### Calculated Fermi velocity, Drude plasma energy and density of crystals of two elements

The table below contains 12 crystals of two elements, together with their Fermi velocity, Drude plasma energy and density as calculated in VASP with PBE+D3(BJ).

| crystal | structure | mean Fermi velocity (×10⁵ m/s) | Drude plasma energy (eV) | density (g/cm³) |
|---|---|---|---|---|
| LuAg | CsCl type | 6.174 | 5.30 | 10.78 |
| GaAg | WC type | 11.614 | 7.72 | 8.80 |
| InAs | P4/nmm | 5.092 | 3.06 | 6.74 |
| LiLu | CsCl type | 3.244 | 3.82 | 6.66 |
| SbI2 | I4/mmm | 5.514 | 3.80 | 6.45 |
| VSe2 | R3m | 2.232 | 2.06 | 6.09 |
| VSe2 | R-3m | 3.346 | 3.33 | 6.02 |
| InP | P4/nmm | 3.800 | 2.90 | 5.67 |
| CoS | P4/nmm | 3.054 | 4.10 | 5.04 |
| NiS | P4/nmm | 3.363 | 4.89 | 4.84 |
| FeS | P4/nmm | 3.109 | 3.13 | 4.73 |
| Ca2P | R-3m | 2.761 | 2.22 | 1.88 |

The Fermi velocity broadly follows the density: where the density is higher, the Fermi velocity is mostly higher too. An exception is found in VSe2 (R3m) and NiS: although the density of VSe2 (R3m) is higher (6.09 g/cm³ against 4.84 g/cm³), its Fermi velocity is lower than that of NiS (2.232 ×10⁵ m/s against 3.363 ×10⁵ m/s). The tendency is also not followed by LiLu relative to InP. At 6.66 g/cm³, the density of LiLu is higher than that of InP (5.67 g/cm³), whereas the Fermi velocity of LiLu, at 3.244 ×10⁵ m/s, is lower than that of InP, at 3.800 ×10⁵ m/s. The Fermi velocity ranges from 2.232 ×10⁵ m/s for VSe2 (R3m) to 11.614 ×10⁵ m/s for GaAg.